Table of maximum atomic spin moment, density of states near the Fermi level and degree of spin polarisation near the Fermi level: crystals of space group P-6m2

For this sheet I ran r2SCAN calculations in VASP 6.6.1 on 7 crystals of space group P-6m2. The table gives the resulting maximum atomic spin moment, density of states near the Fermi level and degree of spin polarisation near the Fermi level.

| crystal | max. spin moment of an atom (μB) | DOS within 0.2 eV of the Fermi level (states/eV per atom) | degree of spin polarisation (%) |
|---|---|---|---|
| NiAg9 | 0.5 | 0.397 | 25.5 |
| TiTa2CN2 | 0.7 | 0.342 | 4.2 |
| Mn4AsC2Cl | 3.3 | 0.346 | 14.9 |
| Cs2TiPCl | 1.3 | 0.536 | 83.5 |
| Co4PtGe | 2.0 | 0.985 | 66.4 |
| Ti2TaN3 | 0.7 | 0.258 | 62.0 |
| InCo4Bi | 1.8 | 1.151 | 76.1 |

In most cases, the crystal with the higher degree of spin polarisation near the Fermi level also has the higher density of states near the Fermi level. Not every pair follows this. For Ti2TaN3 the degree of spin polarisation near the Fermi level is 62.0 % and for Mn4AsC2Cl it is 14.9 %, so Ti2TaN3 has the higher degree of spin polarisation near the Fermi level, yet the density of states near the Fermi level of Ti2TaN3, 0.258 states/eV per atom, is lower than that of Mn4AsC2Cl, 0.346 states/eV per atom. The density of states near the Fermi level is highest for InCo4Bi, with 1.151 states/eV per atom, and lowest for Ti2TaN3, with 0.258 states/eV per atom.